Listed below are 16 films with (100) faces that contain copper, each with its surface energy and mean nearest-neighbour distance as calculated with PET-MAD-S 1.6 in UPET 0.3.1.

| crystal | crystal structure | film | surface energy (J/m²) | mean nearest-neighbour distance (Å) |
|---|---|---|---|---|
| CuBiSCl2(100) | Cmcm | 8.0 Å | 0.3 | 2.4710 |
| InCuSe2(100) | Pmn2_1 | 8.3 Å | 0.3 | 2.4371 |
| In4CuAu(100) | I422 | 10.2 Å | 0.6 | 2.7454 |
| CuAgO(100) | P4_322 | 4.4 Å | 0.8 | 1.9117 |
| Al2Cu(100) | C2/m | 13.4 Å | 1.1 | 2.5989 |
| Cu3Sn(100) | Pmmn | 8.5 Å | 1.1 | 2.6031 |
| Al4Cu3(100) | C2/m | 4.4 Å | 1.1 | 2.5605 |
| LaCu2Ge2(100) | I4/mmm | 8.4 Å | 1.4 | 2.5409 |
| LaCu2Si2(100) | I4/mmm | 6.2 Å | 1.4 | 2.5135 |
| ZnCu2(100) | C2/m | 15.7 Å | 1.6 | 2.5116 |
| AlCu3(100) | Pmmn | 6.4 Å | 1.6 | 2.5530 |
| CuAu2Pt3(100) | C2/m | 12.9 Å | 1.6 | 2.6652 |
| ZrCuSiAs(100) | P4/nmm | 5.5 Å | 1.8 | 2.5075 |
| ZrCuSi2(100) | P4/nmm | 5.5 Å | 2.1 | 2.4663 |
| TiCu(100) | P4/nmm | 9.4 Å | 2.3 | 2.5590 |
| Zr2Hf2CuAu(100) | C2/m | 22.5 Å | 2.5 | 2.8547 |

With 2.8547 Å, Zr2Hf2CuAu(100) has the largest mean nearest-neighbour distance in the table, and CuAgO(100) has the smallest, at 1.9117 Å. No clear connection between the surface energy and the mean nearest-neighbour distance appears in these data.